The mean nearest-neighbour distance, maximum zone-centre phonon frequency without LO shift and density of crystals that contain indium as calculated

The mean nearest-neighbour distance, maximum zone-centre phonon frequency without LO shift and density shown in the table for 6 crystals that contain indium are not measured but computed, using SOGGA as implemented in VASP.

| crystal | mean nearest-neighbour distance (Å) | max. phonon at Γ, no LO shift (cm⁻¹) | density (g/cm³) |
|---|---|---|---|
| In2Pt (antifluorite) | 2.750 | 143.4 | 11.02 |
| Ga2InAsN2 (P3m1) | 2.089 | 603.3 | 6.15 |
| In4SeC2S (I-4) | 2.285 | 622.1 | 5.91 |
| YSc2InN4 (P4/mmm) | 2.309 | 520.9 | 5.88 |
| InAs (zinc blende) | 2.628 | 211.2 | 5.64 |
| CuInS2 (I-42d) | 2.324 | 323.6 | 4.91 |

The two ends of the table in mean nearest-neighbour distance are In2Pt, with 2.750 Å, and Ga2InAsN2, with 2.089 Å, the former having the largest mean nearest-neighbour distance and the latter the smallest mean nearest-neighbour distance. On the whole, the maximum zone-centre phonon frequency without LO shift and the mean nearest-neighbour distance move in opposite directions: where the maximum zone-centre phonon frequency without LO shift is higher, the mean nearest-neighbour distance is mostly smaller, with some exceptions. Compare In4SeC2S with Ga2InAsN2: In4SeC2S has the higher maximum zone-centre phonon frequency without LO shift, 622.1 cm⁻¹ against 603.3 cm⁻¹, while its mean nearest-neighbour distance of 2.285 Å is larger than the 2.089 Å of Ga2InAsN2.